## Computed density and mean nearest-neighbour distance for crystals of three elements

The table below lists the density and mean nearest-neighbour distance of 15 crystals of three elements, which I calculated with HSE06 in the unnamed plane-wave code. The column with the mean atomic mass is determined by the formula of each crystal rather than by the calculations.

\begin{tabular}{lrrr}
\hline
crystal & density (g/cm³) & mean atomic mass (u) & mean nearest-neighbour distance (Å) \\
\hline
Sr2LiPt (R3m) & 4.73 & 94 & 2.892 \\
LuAlO3 (cubic perovskite) & 8.50 & 50 & 1.979 \\
ZrGeO4 (I4\_1/a) & 6.07 & 38 & 1.830 \\
TaVGe (I4/mmm) & 10.54 & 102 & 2.540 \\
SrTaO3 (cubic perovskite) & 8.07 & 63 & 2.179 \\
In2SeS (P4/nmm) & 5.95 & 85 & 2.781 \\
AlGaSe5 (I-4) & 4.59 & 70 & 2.454 \\
HgCN2 (R-3m) & 7.07 & 60 & 1.527 \\
AlIn3As4 (P3m1) & 5.15 & 84 & 2.571 \\
CaZrN2 (R-3m) & 5.02 & 40 & 2.308 \\
SrGeO3 (cubic perovskite) & 6.32 & 42 & 2.056 \\
CdPbO3 (R-3) & 8.77 & 74 & 2.154 \\
CaHgO2 (R-3m) & 6.48 & 68 & 2.061 \\
ZrNi6Si4 (P-6m2) & 7.01 & 51 & 2.298 \\
TiSnO4 (I-4m2) & 5.10 & 38 & 1.978 \\
\hline
\end{tabular}

Looking at the mean atomic masses and mean nearest-neighbour distances together, a higher mean atomic mass is mostly accompanied by a larger mean nearest-neighbour distance. For HgCN2 and CaZrN2, the trend is reversed: HgCN2 has the higher mean atomic mass of the two (60 u and 40 u), but the mean nearest-neighbour distance of HgCN2 (1.527 Å) is smaller than that of CaZrN2 (2.308 Å). The smallest mean nearest-neighbour distance in this set is that of HgCN2 (1.527 Å), and the largest is that of Sr2LiPt (2.892 Å).